Films that contain thallium, electron affinity, ionisation energy and minimum direct gap

I ran LDA calculations in VASP 6.6.1 on 7 films that contain thallium to get their electron affinity, ionisation energy and minimum direct gap. The table gives the results.

| crystal | crystal structure | film | electron affinity (eV) | ionisation energy (eV) | minimum direct gap (eV) |
|---|---|---|---|---|---|
| TlSe(101) | I4/mcm | 7.8 Å | 4.50 | 4.99 | 0.7 |
| InTlTe2(101) | I4/mcm | 10.7 Å | 4.36 | 4.79 | 0.8 |
| GaTlSe2(100) | I4/mcm | 3.9 Å | 4.80 | 5.69 | 0.9 |
| TlBiTeSe(11-20) | R3m | 4.3 Å | 3.85 | 4.94 | 1.1 |
| InTlSe2(101) | I4/mcm | 5.1 Å | 3.90 | 5.49 | 1.6 |
| CsTl2Cl3(110) | – | 8 Å, Tl at the surface | 4.15 | 6.32 | 2.6 |
| Na2YTlF8(11-20) | – | 8 Å, Tl at the surface | 4.60 | 8.09 | 3.6 |

Where the ionisation energy is higher, the minimum direct gap tends to be larger too, with some exceptions. An exception I find is TlSe(101), whose ionisation energy (4.99 eV) is higher than that of InTlTe2(101) (4.79 eV) while its minimum direct gap (0.7 eV) is smaller than that of InTlTe2(101) (0.8 eV).